## Computed elastic constant C33, volume per atom and Young's modulus across crystals that contain phosphorus

The table lists the elastic constant C33, volume per atom and Young's modulus of 9 crystals that contain phosphorus, calculated with MACE-MPA-0 in MACE 0.3.16.

```
crystal	structure	C33 (GPa)	volume per atom (Å³)	Young's modulus (GPa)
Al2In3Sb4P	R3m	89	31.4	54.0
Ga2In2Sb3P	R3m	87	30.7	54.6
In6SbAs4P	R3	101	30.0	56.5
In4SbAsP2	P-4m2	69	29.6	56.8
Al5As2P2N	R3m	191	19.6	60.9
Al8AsP7	R3	129	19.6	102.6
B2AsPO8	I-4	121	11.7	107.5
TaNbAsP	P3m1	413	16.3	269.7
Ta2AsP	P-6m2	376	16.3	281.0
```

At 31.4 Å³, the volume per atom of Al2In3Sb4P is the largest in the set. That of B2AsPO8, 11.7 Å³, is the smallest. Crystals with a higher Young's modulus tend to have a smaller volume per atom. The tendency does not hold for Ta2AsP and B2AsPO8. The Young's modulus of Ta2AsP is higher, 281.0 GPa against 107.5 GPa, but its volume per atom, 16.3 Å³, is larger than that of B2AsPO8, 11.7 Å³.